Here we collect the minimum direct gap and effective electron mass of 8 crystals that contain fluorine. Every value was calculated with HSE06+D3(BJ), using the unnamed code.

| crystal | minimum direct gap (eV) | electron mass (mₑ) |
|---|---|---|
| PH2C8OF3 (P-1) | 2.27 | 3.4 |
| H3C8NOF2 (P2_1/c) | 1.69 | 4.7 |
| PH2SeC8F3 (P-1) | 2.17 | 3.4 |
| ZnH10C10N2F4 (P2_1/c) | 3.90 | 2.6 |
| SnAs2H22C16Br6F2 (P-1) | 3.06 | 1.6 |
| SnF4 (C2/c) | 5.03 | 0.5 |
| La2SeCl2F2 (R-3m) | 3.67 | 0.6 |
| HgH4C3NF2 (P-1) | 4.00 | 1.2 |

As a rule of thumb, the minimum direct gap tends to be smaller where the effective electron mass is larger. There are exceptions. Not every crystal fits, though. ZnH10C10N2F4 has a larger effective electron mass than SnAs2H22C16Br6F2 (2.6 mₑ against 1.6 mₑ), yet a larger minimum direct gap (3.90 eV against 3.06 eV). These results do not show whether each crystal can be made. Some of them exist only on paper so far.